Point defects in crystals that contain silicon: calculated outward shift of the neighbours and maximum shift of a host atom

For 8 point defects in crystals that contain silicon, the outward shift of the neighbours and maximum shift of a host atom were calculated with GFN1-xTB using tblite 0.8.0, and the values are given below.

```
crystal   crystal structure                                                                     defect  mean outward shift of neighbours (Å)  max. shift of a host atom (Å)
Si3Ge2Sn               Imm2                       Ge vacancy (next to 2 Ge and 2 Si), cell of 29 atoms                                 -0.64                           2.29
SiC                     R3m  C-on-Si antisite, −1% biaxial strain in the (111) plane, cell of 54 atoms                                 -0.27                           0.29
Si2GeSn               P-4m2                                        Si-on-Sn antisite, cell of 32 atoms                                 -0.21                           0.21
Si4SnC5                 R3m                                  C vacancy (site 4 of 5), cell of 29 atoms                                 -0.17                           0.44
Si4Ge3Sn               P3m1                                Ge vacancy (next to 4 Ge), cell of 31 atoms                                 -0.13                           0.14
SiGe                   Pmma                                        Ge-on-Si antisite, cell of 32 atoms                                  0.04                           0.04
Si2Ge9Sn               P3m1                          Sn-on-Ge antisite (site 5 of 9), cell of 36 atoms                                  0.15                           0.16
SiGe2Sn               P-4m2                                        Sn-on-Si antisite, cell of 32 atoms                                  0.19                           0.19
```

The outward shift of the neighbours ranges from -0.64 Å for the Ge vacancy in Si3Ge2Sn to 0.19 Å for the Sn-on-Si antisite in SiGe2Sn. Where the outward shift of the neighbours is larger, the maximum shift of a host atom is mostly smaller. An exception is found in the Sn-on-Si antisite in SiGe2Sn and the Ge vacancy in Si4Ge3Sn: the outward shift of the neighbours of the Sn-on-Si antisite in SiGe2Sn is larger (0.19 Å against -0.13 Å), yet its maximum shift of a host atom is larger (0.19 Å against 0.14 Å).